### Computed density of states near the Fermi level, work function and surface energy for films that contain nickel

The following table contains calculated values of the density of states near the Fermi level, work function and surface energy for 9 films that contain nickel. The calculations were performed in Quantum ESPRESSO with PBEsol.

| crystal | crystal structure | film | DOS within 0.2 eV of the Fermi level (states/eV per atom) | work function (eV) | surface energy (J/m²) |
|---|---|---|---|---|---|
| FeNi3(100) | Pmmn | 8.0 Å | 1.044 | 5.2 | 2.38 |
| CoNi2Pt2(010) | Imm2 | 3.6 Å | 1.547 | 5.1 | 2.37 |
| AlNiCuRh(110) | Pmm2 | 8.6 Å | 0.873 | 5.0 | 1.63 |
| Al3NiRu2(100) | Cmmm | 4.1 Å | 0.961 | 4.8 | 2.55 |
| CoNiSi2(100) | Pmn2_1 | 9.4 Å | 0.416 | 4.8 | 2.32 |
| AlNiCu2(11-20) | R-3m | 7.8 Å | 0.644 | 4.5 | 1.62 |
| NiTe(11-20) | NiAs type | 4.0 Å | 1.189 | 4.4 | 0.53 |
| Zr2NiPt(010) | Amm2 | 8.4 Å | 0.788 | 3.7 | 2.02 |
| LaMg2Ni(001) | Cmcm | 4.1 Å | 0.941 | 3.3 | 1.05 |

The largest work function in the table belongs to FeNi3(100) (5.2 eV). The smallest belongs to LaMg2Ni(001) (3.3 eV). As a rule, though not without exceptions, the crystals with the higher surface energy are also those with the larger work function. This does not hold for Al3NiRu2(100) and CoNi2Pt2(010). The surface energy is 2.55 J/m² for Al3NiRu2(100) and 2.37 J/m² for CoNi2Pt2(010), whereas the work function is 4.8 eV for Al3NiRu2(100) and 5.1 eV for CoNi2Pt2(010), so that the work function of Al3NiRu2(100) is smaller.